This table gives calculated values of the mean nearest-neighbour distance and surface energy for 15 films with (010) faces. The calculations were carried out with PBEsol in VASP 6.6.1.

| crystal | crystal structure | film | mean nearest-neighbour distance (Å) | surface energy (J/m²) |
|---|---|---|---|---|
| V2O5(010) | Pmmn | 17.3 Å | 1.6962 | 0.677 |
| SnSiO4(010) | Cmmm | 12.9 Å | 1.8493 | 1.242 |
| ZrTiO4(010) | P2_1/m | 5.8 Å | 1.8555 | 0.405 |
| MgZnO2(010) | C2/m | 4.5 Å | 2.0326 | 2.060 |
| Ta3CN2(010) | Ama2 | 13.5 Å | 2.0527 | 3.787 |
| Ti2WMoC4(010) | C2/m | 4.6 Å | 2.0793 | 3.405 |
| Al3Ni(010) | Pnma | 7.3 Å | 2.3766 | 1.742 |
| Al2GaAs2P(010) | Imm2 | 11.9 Å | 2.3907 | 0.842 |
| ZrS2(010) | P2_1/c | 9.5 Å | 2.4526 | 1.062 |
| AlGa2SbAs2(010) | Imm2 | 8.3 Å | 2.4779 | 0.631 |
| MnMo(010) | Cmmm | 8.5 Å | 2.5403 | 2.874 |
| MnW(010) | Cmmm | 12.8 Å | 2.5472 | 3.159 |
| CdBiS2Br(010) | C2/m | 4.0 Å | 2.5736 | 0.229 |
| NbWMo(010) | Fmm2 | 9.0 Å | 2.7001 | 3.028 |
| Ag2Pd3Sn(010) | C2/m | 8.3 Å | 2.7209 | 1.381 |

The values of mean nearest-neighbour distance span the interval between V2O5(010), at 1.6962 Å, and Ag2Pd3Sn(010), at 2.7209 Å. In this table, the surface energy and the mean nearest-neighbour distance show no clear relation to each other.